This table records the calculated ionisation energy, minimum direct gap and electron affinity for 9 films that contain silicon. All calculations were done with LDA in VASP. All structures used here had first been relaxed with PBE.

```
crystal        crystal structure                    film  ionisation energy (eV)  minimum direct gap (eV)  electron affinity (eV)
SiGe3(10-10)              P6_3mc        10.4 Å, H-capped                    4.55                      0.7                    3.87
SiGe2(100)                Pmn2_1         8.0 Å, H-capped                    4.69                      1.2                    3.54
SiPb(11-20)             wurtzite                   8.8 Å                    4.77                      0.6                    4.49
SiC(110)             zinc blende         6.2 Å, H-capped                    5.30                      2.4                    2.93
ZnSiN2(11-20)               P3m1                   9.2 Å                    5.49                      1.0                    4.46
Si3N4(0001)               P6_3/m                   7.3 Å                    6.05                      1.8                    4.23
Si2SeO3(0001)                  –  7 Å, Se at the surface                    6.59                      2.2                    4.42
MgSiO3(11-20)                R3c                   7.3 Å                    7.04                      3.5                    3.61
SiO2(100)               P4_32_12                  10.2 Å                    7.44                      2.1                    5.33
```

In this set, the minimum direct gap was largest for MgSiO3(11-20), with 3.5 eV, and smallest for SiPb(11-20), with 0.6 eV. Crystals with a larger minimum direct gap mostly had a higher ionisation energy as well.

SiC(110) did not follow this tendency. Its minimum direct gap was larger than that of Si3N4(0001) (2.4 eV against 1.8 eV), yet its ionisation energy was lower, at 5.30 eV against 6.05 eV. We compared the 3 crystals that contain oxygen with the rest: their mean minimum direct gap was 2.6 eV, compared with 1.3 eV for the others.